# Results for crystals of space group R-3m (formation energy and volume per atom)

What follows are calculated formation energy and volume per atom for 10 crystals of space group R-3m. I did the calculations in SevenNet 0.13.0 at the SevenNet-l3i5 level. The mean atomic mass I list is simply worked out from the formula of each crystal.

\begin{tabular}{lrrr}
\hline
crystal & formation energy (eV/atom) & mean atomic mass (u) & volume per atom (Å³) \\
\hline
MgZnO2 & -2.003 & 30 & 9.92 \\
HfTi4N5 & -1.764 & 44 & 10.03 \\
Ti4C3N & -1.146 & 30 & 10.04 \\
HfNbO4 & -2.849 & 56 & 10.77 \\
ZrTa3C4 & -0.718 & 85 & 11.69 \\
ZnNi & -0.158 & 62 & 12.27 \\
PtPbF6 & -1.809 & 65 & 14.33 \\
In2Cu3Rh3 & -0.077 & 91 & 15.29 \\
EuCuO2 & -1.941 & 62 & 17.01 \\
Pd3Bi2Te2 & -0.305 & 142 & 22.93 \\
\hline
\end{tabular}

Pd3Bi2Te2 comes out on top in volume per atom at 22.93 Å³, while MgZnO2 sits at the bottom with 9.92 Å³. I see a general trend: a larger volume per atom usually comes with a higher mean atomic mass. Compare EuCuO2 with ZrTa3C4. The volume per atom of EuCuO2 is 17.01 Å³, that of ZrTa3C4 11.69 Å³, but the mean atomic mass of EuCuO2, 62 u, is lower than that of ZrTa3C4, 85 u.